### Young's modulus and minimum direct gap of crystals of space group R-3m

This entry records Young's modulus and minimum direct gap for 15 crystals of space group R-3m. None of the values are measured: each comes from a PBEsol calculation in GPAW.

```
crystal  Young's modulus (GPa)  minimum direct gap (eV)
BaCdF4                    36.5                     4.34
KLaTe2                    39.0                     2.02
Li4PCl                    43.9                     0.62
RbLuTe2                   47.2                     1.99
Sr2PCl                    52.3                     1.46
Ca2PCl                    59.2                     1.64
BaTiF6                    65.0                     4.64
RbYS2                     72.1                     2.83
KYS2                      75.1                     2.88
BaSiF6                    77.4                     7.53
NaYS2                     79.0                     2.98
LiYS2                     83.0                     2.82
YInN2                    224.5                     1.98
YAlN2                    267.8                     2.02
MgGeN2                   378.2                     2.83
```

- For Young's modulus, the extremes are MgGeN2 at 378.2 GPa and BaCdF4 at 36.5 GPa, the former being the highest and the latter the lowest in the set.
- In this table there is no clear relation between minimum direct gap and Young's modulus.
- KYS2 and MgGeN2 have almost the same minimum direct gap (2.88 eV and 2.83 eV), yet their values of Young's modulus differ clearly: 75.1 GPa against 378.2 GPa.